Below you will find 17 point defects in crystals that contain sulfur, together with their change in volume per atom and maximum gap near the Fermi level. These numbers were calculated using the unnamed code and PBEsol.

```
crystal,crystal structure,defect,change in volume (%),max. gap near the Fermi level (eV)
CaS,rock salt,12.5% Bi,5.8,1.019
In2S3,R-3c,"Br-doped, cell of 30 atoms",3.0,0.275
NaCrS2,R-3m,"Br-doped, cell of 28 atoms",2.2,0.781
Zn2SeS,P3m1,"Ga-doped, cell of 36 atoms",1.3,1.053
Zn3Cd2Se4S,R3m,"In-doped, cell of 40 atoms",1.0,0.523
CdS,wurtzite,"Se-doped, cell of 36 atoms",0.7,1.049
CuBS2,I-42d,"Zn-doped, cell of 40 atoms",0.5,1.513
KY2CuS4,Cmcm,"Pd-doped, cell of 32 atoms",0.4,0.737
ZnAlPS,R3m,"Ga-doped, cell of 64 atoms",0.1,1.746
BeAg2SnS4,I-4,"In-doped, cell of 32 atoms",-0.1,0.883
Cu2ZnSnS4,I-42m,20% Hf,-0.2,0.287
InAg2BiS4,Pmn2_1,6.25% Cl,-0.3,0.620
BaZnSO,Cmcm,"Sr-doped, cell of 32 atoms",-1.1,2.180
ZnS,wurtzite,"Be-doped, cell of 36 atoms",-1.6,2.283
Pb3Se2S,Immm,"Al-doped, cell of 30 atoms",-2.0,0.308
KLuS2,C2/m,"25% Hf, −1.5% biaxial strain in the (10-10) plane",-2.2,1.763
Cd4TeSe2S,Pm,"25% As, +2.25% biaxial strain in the (010) plane",-2.2,0.228
```

In this table, the change in volume per atom and the maximum gap near the Fermi level show no clear relation to each other.